**Calculated Fermi velocities of crystals that contain palladium**

We compute the Fermi velocities of 14 crystals that contain palladium with PBE, using CP2K, and collect the results in the table below. A preceding relaxation with PBEsol provides the crystal structures used here. We obtain the mean atomic mass from the chemical formula, not from the calculations.

```
crystal      structure  mean atomic mass (u)  mean Fermi velocity (×10⁵ m/s)
NaPd3           I4/mmm                 85.56                           2.174
PdRh            P4/mmm                104.66                           3.599
PdIr              R-3m                149.32                           4.114
Ti2Pd           I4/mmm                 67.38                           4.171
NbPd3           I4/mmm                103.04                           4.622
AuPd            P4/mmm                151.69                           5.060
Pd2Si     antifluorite                 80.31                           5.539
CoPdO2            R-3m                 49.34                           5.641
MnPd2Ge        Heusler                 85.10                           5.979
NiCuPdSn         F-43m                 86.84                           7.084
Cu2Pd            P-3m1                 77.84                           7.248
PdPtSiGe          P4mm                100.55                           8.147
InPd2Sn         P4/mmm                111.59                           8.402
Cd3Pd       Cu3Au type                110.91                          11.773
```

Of all entries, Cd3Pd shows the highest Fermi velocity, at 11.773 ×10⁵ m/s, while NaPd3 shows the lowest Fermi velocity, at 2.174 ×10⁵ m/s. The entries do not reveal a consistent dependence of the mean atomic mass on the Fermi velocity. With almost equal Fermi velocity, 4.114 ×10⁵ m/s for PdIr and 4.171 ×10⁵ m/s for Ti2Pd, the two crystals still differ clearly in mean atomic mass: 149.32 u against 67.38 u.